In this table you will find 14 films that contain thorium. I computed their mean nearest-neighbour distance, surface energy and work function with PBEsol, running the unnamed code.

| crystal | crystal structure | film | mean nearest-neighbour distance (Å) | surface energy (J/m²) | work function (eV) |
|---|---|---|---|---|---|
| ThReB4(010) | Cmmm | 4.8 Å | 2.023 | 2.688 | 3.30 |
| ThWB4(010) | Cmmm | 4.8 Å | 2.036 | 2.733 | 3.26 |
| ThCu2Si2(100) | I4/mmm | 4.1 Å | 2.476 | 1.826 | 4.08 |
| ThRu2Ge2(100) | I4/mmm | 4.2 Å | 2.508 | 1.835 | 4.41 |
| ThSi2(110) | I4_1/amd | 7.2 Å | 2.606 | 1.149 | 3.81 |
| ThNi(100) | Pnma | 6.9 Å | 2.671 | 1.647 | 2.82 |
| ThGe2(110) | I4_1/amd | 4.3 Å | 2.715 | 1.105 | 3.73 |
| Th3Si2(101) | P4/mbm | 3.6 Å | 2.766 | 1.760 | 3.23 |
| ThPdSn(110) | half-Heusler | 11.9 Å | 2.807 | 1.483 | 3.52 |
| Th2Al(101) | I4/mcm | 9.0 Å | 3.028 | 1.395 | 3.35 |
| ThCd3(0001) | P6_3/mmc | 4.9 Å | 3.043 | 1.026 | 3.96 |
| ThTl3(111) | Cu3Au type | 5.5 Å | 3.097 | 0.887 | 3.65 |
| ThSbTe(100) | P4/nmm | 4.4 Å | 3.139 | 0.787 | 4.39 |
| Th3Y(111) | Cu3Au type | 5.7 Å | 3.347 | 1.100 | 3.60 |

On the whole, crystals with a larger mean nearest-neighbour distance have a lower surface energy, though the rule is not strict. Not every pair fits. For Th3Si2(101) and ThSi2(110) the mean nearest-neighbour distance is 2.766 Å and 2.606 Å, the surface energy 1.760 J/m² and 1.149 J/m², so Th3Si2(101) has the higher surface energy in spite of its larger mean nearest-neighbour distance. Here is another case that does not fit. Compared with ThGe2(110), ThPdSn(110) has the larger mean nearest-neighbour distance, 2.807 Å against 2.715 Å, and still its surface energy is higher: 1.483 J/m² as opposed to 1.105 J/m². If we sort the table by surface energy, ThSbTe(100) comes at one end with 0.787 J/m² and ThWB4(010) at the other with 2.733 J/m².